Crystals of space group Pmmm: bulk modulus, formation energy and Young's modulus

This table contains 18 crystals of space group Pmmm. Their bulk modulus, formation energy and Young's modulus were computed with MACE-MPA-0 in MACE.

| crystal | bulk modulus (GPa) | formation energy (eV/atom) | Young's modulus (GPa) |
|---|---|---|---|
| Al6Cu5Ag | 107 | -0.132 | 67.7 |
| ZrHfSiGe | 137 | -0.518 | 109.7 |
| Sc2ZrAs2SeS | 78 | -1.267 | 117.1 |
| AlFePdRh | 186 | -0.507 | 124.5 |
| Nb4AlGa3 | 173 | -0.269 | 126.1 |
| AuPd3Pt | 162 | -0.040 | 131.3 |
| Fe2Co3Ag3 | 139 | 0.377 | 143.9 |
| Hf4AlGa3 | 109 | -0.394 | 145.9 |
| Mg2Zn3CdO6 | 155 | -1.808 | 166.5 |
| MnFePd2 | 153 | -0.120 | 168.1 |
| Ti4AlGa3 | 123 | -0.465 | 178.5 |
| Nb3Al5 | 155 | -0.322 | 179.3 |
| Mg2Co3Ni3C2 | 153 | -0.106 | 180.8 |
| MnCoPdPt | 176 | -0.175 | 209.9 |
| NbCoAgRh | 190 | 0.033 | 210.8 |
| YScInN3 | 176 | -1.106 | 286.9 |
| ZrHf3PC3 | 203 | -0.942 | 333.8 |
| ScNbB4 | 244 | -0.866 | 473.3 |

No consistent connection is found here between formation energy and Young's modulus. The mean formation energy is -1.080 eV/atom among the 3 crystals that contain scandium and -0.359 eV/atom among the others.